Overview of the distance to the site's neighbours, substitution energy and change in volume per atom of point defects in crystals that contain tungsten

The following table contains calculated distance to the site's neighbours, substitution energy and change in volume per atom for 7 point defects in crystals that contain tungsten. The calculations were done with r2SCAN in the unnamed plane-wave code.

| crystal | crystal structure | defect | mean distance to neighbours (Å) | substitution energy (eV) | change in volume (%) |
|---|---|---|---|---|---|
| TiWSiGe | Pmm2 | Mo-doped, cell of 32 atoms | 2.79 | -0.492 | 0.033 |
| ZrWMo2Si4 | Pmm2 | Ta-doped, cell of 32 atoms | 2.60 | -0.563 | 0.027 |
| WN | WC type | Bi-doped, cell of 36 atoms | 2.45 | 3.380 | 4.990 |
| TaWO4 | P-42_1m | F-doped, cell of 24 atoms | 2.23 | 0.212 | 1.042 |
| W2MoN3 | P-6m2 | C-doped, +2% biaxial strain in the (0001) plane, cell of 24 atoms | 2.19 | -0.953 | 0.838 |
| Ti7WC4 | R3m | B-doped, cell of 24 atoms | 2.14 | 1.371 | 1.337 |
| WMoSi2C4 | P3m1 | Ga-doped, cell of 32 atoms | 2.02 | 1.564 | 1.043 |

Crystals with a higher substitution energy tend to have a larger change in volume per atom as well, although the trend is not without exceptions. The tendency does not hold for Mo-doped TiWSiGe and C-doped W2MoN3. The substitution energy of Mo-doped TiWSiGe is higher (-0.492 eV, against -0.953 eV for C-doped W2MoN3). Its change in volume per atom is smaller (0.033 %, against 0.838 %). Of the crystals in the table, Bi-doped WN has the highest substitution energy (3.380 eV) and C-doped W2MoN3 the lowest (-0.953 eV).

All defects considered here are neutral. I give their energies for atoms exchanged with the pure elements.